The elastic constant C44, Debye temperature, volume per atom and elastic constant C12 were calculated for 9 crystals of space group I-42d. The method is SevenNet-0. The program is SevenNet 0.13.0.

| crystal | C44 (GPa) | elastic Debye temperature (K) | volume per atom (Å³) | C12 (GPa) |
|---|---|---|---|---|
| ZnGeAs2 | 21 | 216 | 23.545 | 51.7 |
| MgGeAs2 | 17 | 218 | 25.529 | 46.3 |
| MgSiAs2 | 23 | 276 | 24.135 | 51.9 |
| CdSiP2 | 32 | 298 | 21.675 | 56.8 |
| GaBAs2 | 39 | 312 | 18.143 | 68.4 |
| MgSiP2 | 33 | 407 | 21.201 | 61.5 |
| ZnBeS2 | 51 | 435 | 17.121 | 59.0 |
| MgSiN2 | 146 | 797 | 10.808 | 115.8 |
| B2PN | 91 | 815 | 8.409 | 147.5 |

The elastic constant C44 and the volume per atom tend to move in opposite directions. A higher elastic constant C44 mostly goes with a smaller volume per atom. Compare MgSiAs2 and ZnGeAs2. MgSiAs2 has a higher elastic constant C44, 23 GPa against 21 GPa. Yet its volume per atom is larger, 24.135 Å³ against 23.545 Å³. The 4 crystals that contain arsenic have a mean elastic constant C44 of 25 GPa. The others have a mean of 71 GPa.